Using Quantum ESPRESSO with PBEsol, the density of states near the Fermi level and formation energy were calculated for 9 crystals that contain hafnium. The table below shows what came out. Unlike the other columns, the mean atomic mass needs no calculation of this kind. We can work it out from the formula alone.

| crystal | structure | DOS within 0.2 eV of the Fermi level (states/eV per atom) | mean atomic mass (u) | formation energy (eV/atom) |
|---|---|---|---|---|
| HfAs | P6_3/mmc | 0.273 | 126.71 | -1.055 |
| HfTaNbC3 | Imm2 | 0.293 | 81.40 | -0.800 |
| Zr4HfCN4 | Imm2 | 0.310 | 61.14 | -1.788 |
| ZrHf2Nb2N5 | R3m | 0.334 | 70.41 | -1.674 |
| HfTi2C2 | P6_3/mmc | 0.407 | 59.65 | -0.757 |
| CaHfAg2Sn4 | P4/mmm | 0.418 | 113.64 | -0.297 |
| HfTi2N2O | I4mm | 0.462 | 53.04 | -2.115 |
| HfTi2V2N5 | R-3m | 0.494 | 44.61 | -1.625 |
| HfTiV2N4 | Pmm2 | 0.605 | 48.03 | -1.539 |

Among these crystals, the density of states near the Fermi level is highest for HfTiV2N4, where it reaches 0.605 states/eV per atom. It is lowest for HfAs, at 0.273 states/eV per atom. Comparing any two crystals in the table, the one with the higher mean atomic mass will usually have the lower density of states near the Fermi level. This is a general pattern rather than a rule without exceptions.

CaHfAg2Sn4 does not follow this pattern. Its mean atomic mass of 113.64 u is higher than the 61.14 u of Zr4HfCN4, yet its density of states near the Fermi level, 0.418 states/eV per atom, is higher than that of Zr4HfCN4 (0.310 states/eV per atom). On average, the density of states near the Fermi level is 0.492 states/eV per atom for the 4 crystals that contain titanium and 0.326 states/eV per atom for all the others.